The numbers in this table are calculated, not measured: band gap, electron affinity and ionisation energy for 15 films that contain tin, from LDA runs in SIESTA.

```
crystal         crystal structure                    film  band gap (eV)  electron affinity (eV)  ionisation energy (eV)
GeSnO4(100)                  Cmmm                   9.8 Å          0.419                   7.484                    7.90
SnSiO4(010)                  Cmmm                   9.7 Å          1.180                   6.076                    7.26
GeSn(10-10)              wurtzite         3.7 Å, H-capped          1.479                   3.419                    4.90
Ca2SnO4(010)                 Pbam                   9.7 Å          2.705                   2.654                    5.36
SnC(110)              zinc blende         8.9 Å, H-capped          1.769                   2.824                    4.59
SiSn(100)                    Pmma        12.4 Å, H-capped          0.787                   3.734                    4.52
Cd2SnO4(010)                 Pbam                  14.9 Å          0.643                   5.502                    6.14
ZnSnN2(11-20)                 R3m                   6.8 Å          0.249                   5.126                    5.38
Ge3Sn(11-20)                 P3m1         4.2 Å, H-capped          2.585                   2.852                    5.44
Sr2TiSnO6(100)               I4/m                   5.5 Å          3.227                   2.263                    5.49
Zr2SnO6(010)                    –  8 Å, Sn at the surface          1.594                   4.430                    6.02
GeSn2C(11-20)                P3m1                   3.9 Å          0.246                   4.309                    4.56
GeSnSe2(110)               Cmc2_1                  12.5 Å          0.646                   4.076                    4.72
SnO2(001)                  rutile                   4.8 Å          0.253                   6.110                    6.36
NaSnP(11-20)               P6_3mc                   5.8 Å          0.911                   3.223                    4.13
```

The band gap runs from 0.246 eV for GeSn2C(11-20) up to 3.227 eV for Sr2TiSnO6(100). In most cases the crystal with the larger electron affinity has the smaller band gap.

Compare SnSiO4(010) with GeSn2C(11-20): electron affinity is 6.076 eV and 4.309 eV, band gap is 1.180 eV and 0.246 eV. So SnSiO4(010) has the larger electron affinity but the larger band gap. Same story for Zr2SnO6(010) versus SiSn(100). The electron affinity of Zr2SnO6(010) is larger, 4.430 eV compared with 3.734 eV, but its band gap is larger, at 1.594 eV against 0.787 eV for SiSn(100).